Crystals of space group Cm: formation energy and effective hole mass

For 13 crystals of space group Cm, the formation energy and effective hole mass were calculated with r2SCAN in VASP. The results are listed in the table below. The mean atomic mass follows from the formula of each crystal and therefore does not depend on the calculations. A calculated result does not establish that a crystal can be made, and some of the crystals considered here exist only on paper.

```
crystal	mean atomic mass (u)	formation energy (eV/atom)	hole mass (mₑ)
Al3Ga2Sb4As	78.2	-0.287	0.15
Cd4Te3Se	113.9	-0.597	0.24
Zn3HgTe2Se2	101.2	-0.533	0.24
Al3SbAs2	58.8	-0.468	0.25
Si11Ge	31.8	0.018	0.25
Al3SbAsP	51.4	-0.491	0.27
YSc4AlN6	31.6	-1.921	0.37
Bi2Sb2Te4SeS	128.3	-0.236	0.43
Al2GaIn3N6	46.0	-0.677	0.49
Zr3Hf3S2N6O	64.9	-2.038	0.63
YScAlInN4	41.5	-1.253	0.68
Mg3CdSe4	62.7	-1.292	0.74
AlGa2InO6	37.7	-2.255	1.52
```

Si11Ge has the highest formation energy in the table (0.018 eV/atom). The lowest formation energy is found for AlGa2InO6 (-2.255 eV/atom). Sorted by formation energy, the crystals fall roughly into the reverse order by effective hole mass. A higher formation energy usually comes with a smaller effective hole mass.

Compare Bi2Sb2Te4SeS (formation energy -0.236 eV/atom, effective hole mass 0.43 mₑ) with Cd4Te3Se (formation energy -0.597 eV/atom, effective hole mass 0.24 mₑ). The formation energy is higher for Bi2Sb2Te4SeS, but the effective hole mass is larger, contrary to the tendency. The mean formation energy is -0.370 eV/atom for the 4 crystals that contain antimony and -1.172 eV/atom for all others.